## A table of volume per atom, lattice parameter c and density of states near the Fermi level for crystals of space group Amm2 that contain copper

We calculated the volume per atom, lattice parameter c and density of states near the Fermi level of 7 crystals of space group Amm2 that contain copper using LDA as implemented in VASP 6.6.1. The table below collects the values.

```
crystal,volume per atom (Å³),c (Å),DOS within 0.2 eV of the Fermi level (states/eV per atom)
Cu3Au3Sn2,16.165,10.0803,0.260
CdCu,16.106,8.1512,0.312
CuAu,14.709,8.0587,0.245
CuPt,13.827,7.9928,0.814
CuRuBC,8.825,7.4328,0.439
CoCuBC,7.866,7.1921,0.523
NiCuBC,8.111,7.1620,0.344
```

The volume per atom and the lattice parameter c tended to go up together in this table. A counterexample came from NiCuBC and CoCuBC: with 8.111 Å³ the volume per atom of NiCuBC was larger than the 7.866 Å³ of CoCuBC, but its lattice parameter c of 7.1620 Å was smaller than 7.1921 Å. Averaged over the 3 crystals that contain boron, the lattice parameter c came to 7.2623 Å. For the others it was 8.5708 Å. Among these crystals, Cu3Au3Sn2 had the largest lattice parameter c, at 10.0803 Å, and NiCuBC the smallest, at 7.1620 Å.

Densities calculated with LDA usually lie slightly above measured ones, since the volumes come out slightly too small.